The table below lists the maximum atomic spin moment, change in volume per atom and distance to the site's neighbours of 20 point defects in crystals that contain oxygen. All values were calculated with PBEsol in Quantum ESPRESSO.

| crystal | crystal structure | defect | max. spin moment of an atom (μB) | change in volume (%) | mean distance to neighbours (Å) |
|---|---|---|---|---|---|
| CrBO3 | R-3c | H-doped, cell of 40 atoms | 2.7 | 0.90 | 1.280 |
| MnSO4 | Cmcm | 12.5% N | 3.6 | −5.22 | 1.546 |
| LaSO | Cmce | 12.5% N | 0.3 | −1.82 | 1.663 |
| SiO2 | P3_221 | 5.56% N | 0.5 | 0.74 | 1.708 |
| Li2BeSiO4 | C222_1 | 6.25% F | 0.1 | 2.26 | 1.725 |
| Si2N2O | Cmc2_1 | C-doped, cell of 30 atoms | 0.4 | 1.44 | 1.812 |
| TiSi3O8 | P2/m | 12.5% N | 0.6 | 1.75 | 1.824 |
| YNbO4 | C2/c | 12.5% N | 0.5 | 1.50 | 1.911 |
| Mn3Zn2O8 | P6_3mc | Al-doped, cell of 26 atoms | 2.3 | −2.60 | 1.934 |
| KLaTi2O6 | P4/mmm | 16.7% N | 0.5 | 2.17 | 1.946 |
| GeO2 | P4_12_12 | Sb-doped, cell of 24 atoms | 0.2 | 5.36 | 1.993 |
| HfTiO4 | P2_12_12 | Nb-doped, cell of 24 atoms | 0.2 | 1.88 | 2.008 |
| ZrCrO3 | Pnma | 4.17% N | 2.9 | −2.38 | 2.069 |
| HfTi3O8 | P2 | 12.5% F | 0.3 | 2.43 | 2.147 |
| ZnO | P4_2/mnm | P-doped, cell of 32 atoms | 0.2 | 3.26 | 2.251 |
| NbFeO4 | Cmmm | Cl-doped, +2% biaxial strain in the (001) plane, cell of 24 atoms | 3.6 | 1.66 | 2.331 |
| VO2 | P4_2/mnm | Cl-doped, cell of 24 atoms | 0.9 | 4.46 | 2.333 |
| LiZn3SbO6 | R-3c | Pt-doped, cell of 44 atoms | 0.6 | 2.55 | 2.410 |
| SrTiO3 | I4/mcm | 16.7% Br | 0.3 | 35.01 | 2.722 |
| BaSrO2 | P-6m2 | P-doped, cell of 36 atoms | 0.4 | 3.93 | 2.866 |

In most cases, a larger distance to the site's neighbours goes together with a larger change in volume per atom. Comparing ZrCrO3 with 4.17% N with Li2BeSiO4 with 6.25% F shows an exception. The distance to the site's neighbours of ZrCrO3 with 4.17% N is larger (2.069 Å against 1.725 Å), while its change in volume per atom is smaller (−2.38 % against 2.26 %). The largest change in volume per atom in the table belongs to SrTiO3 with 16.7% Br (35.01 %), and the smallest belongs to MnSO4 with 12.5% N (−5.22 %).